### Crystals of space group C2/m: volume per atom, density and minimum direct gap

The table lists the volume per atom, density and minimum direct gap of 10 crystals of space group C2/m, calculated with PBEsol in VASP 6.6.1.

\begin{tabular}{lrrr}
\hline
crystal & volume per atom (Å³) & density (g/cm³) & minimum direct gap (eV) \\
\hline
Hf3SiO8 & 11.119 & 8.6 & 2.741 \\
CaMg2Hg3O6 & 14.489 & 7.5 & 2.326 \\
Sr2TaBiO6 & 14.662 & 7.5 & 2.455 \\
ThZr2O6 & 14.471 & 6.5 & 4.614 \\
Sc3AlGa2N6 & 10.215 & 5.2 & 1.192 \\
NaLaScNbO6 & 12.596 & 5.2 & 3.064 \\
ZrPtSn2S8 & 22.203 & 4.9 & 0.694 \\
HgSn2C3N6 & 16.203 & 4.8 & 1.629 \\
Mg3ZnSe4 & 19.785 & 4.8 & 1.083 \\
GaInS3 & 21.002 & 4.4 & 0.287 \\
\hline
\end{tabular}

In most cases, a crystal whose density is higher also has a larger minimum direct gap. CaMg2Hg3O6 and NaLaScNbO6 run against this tendency. CaMg2Hg3O6 has the higher density, 7.5 g/cm³ against 5.2 g/cm³, but its minimum direct gap, 2.326 eV, is smaller than the 3.064 eV of NaLaScNbO6. The same deviation also occurs for Hf3SiO8 and ThZr2O6. With 8.6 g/cm³, Hf3SiO8 has the higher density of the two (ThZr2O6: 6.5 g/cm³), yet its minimum direct gap of 2.741 eV is smaller than the 4.614 eV of ThZr2O6.